## Calculated density of states near the Fermi level, outward shift of the neighbours and defect formation energy of silicon vacancies

This table reports calculated density of states near the Fermi level, outward shift of the neighbours and defect formation energy for 11 silicon vacancies. All values come from LDA calculations performed in the unnamed plane-wave code.

```
crystal	crystal structure	defect	DOS within 0.4 eV of the Fermi level (states/eV per atom)	mean outward shift of neighbours (Å)	defect formation energy (eV)
Si2Pb3C	I-4m2	Si vacancy, cell of 29 atoms	0.274	-0.40	-0.70
Si4Ge3C	P-43m	Si vacancy, cell of 31 atoms	0.245	0.41	1.46
PdPtSiGe	Pm	Si vacancy (next to 2 Pd and 4 Pt), cell of 31 atoms	0.257	0.05	1.53
Si4GeSn3	P-43m	Si vacancy, cell of 31 atoms	0.222	-0.32	1.71
CoPd2RuSi8	P2/m	Si vacancy (next to 2 Co, 1 Pd, 1 Ru and 6 Si), cell of 23 atoms	0.406	-0.01	2.21
Si3Ge4Sn	P3m1	Si vacancy (site 3 of 3), cell of 31 atoms	0.186	-0.26	2.42
LaNiSi	I4_1md	Si vacancy, cell of 29 atoms	0.814	0.24	2.61
Co3PdSi8	Cmmm	Si vacancy (next to 4 Co and 6 Si), cell of 23 atoms	0.376	-0.01	2.75
WMoSi4	Cmmm	Si vacancy (next to 3 Mo, 5 Si and 2 W), cell of 47 atoms	0.250	-0.04	2.92
Si3GeSnC3	P3m1	Si vacancy (site 1 of 3), cell of 31 atoms	0.170	0.22	4.11
CeIr2Si2	P4/nmm	Si vacancy (5-fold site), cell of 29 atoms	1.285	-0.05	4.19
```

No consistent tendency in the defect formation energy can be read from the density of states near the Fermi level for this set of crystals.